**Table of density, band gap and volume per atom for crystals that contain lithium**

The table lists the density, band gap and volume per atom of 8 crystals that contain lithium, calculated with vdW-DF-cx in VASP.

| crystal | structure | density (g/cm³) | band gap (eV) | volume per atom (Å³) |
|---|---|---|---|---|
| LiAg2 | cubic Laves | 6.51 | 0.0 | 18.9 |
| Li2PbBiSb | P4mm | 6.46 | 0.0 | 28.4 |
| LiCrTe2 | P-3m1 | 5.81 | 0.0 | 22.5 |
| Li2PbBiP | P4mm | 6.29 | 0.0 | 24.4 |
| LiTa2AgO6 | R3 | 8.27 | 2.2 | 11.5 |
| Li2Se | antifluorite | 2.82 | 3.0 | 18.2 |
| LiN3 | C2/m | 1.90 | 3.7 | 10.7 |
| Li2HCl | R-3m | 1.58 | 4.1 | 13.3 |

The volume per atom and the band gap mostly move in opposite directions across the table. One exception is Li2Se compared with LiTa2AgO6. Its volume per atom is larger (18.2 Å³ against 11.5 Å³), while its band gap is larger (3.0 eV against 2.2 eV).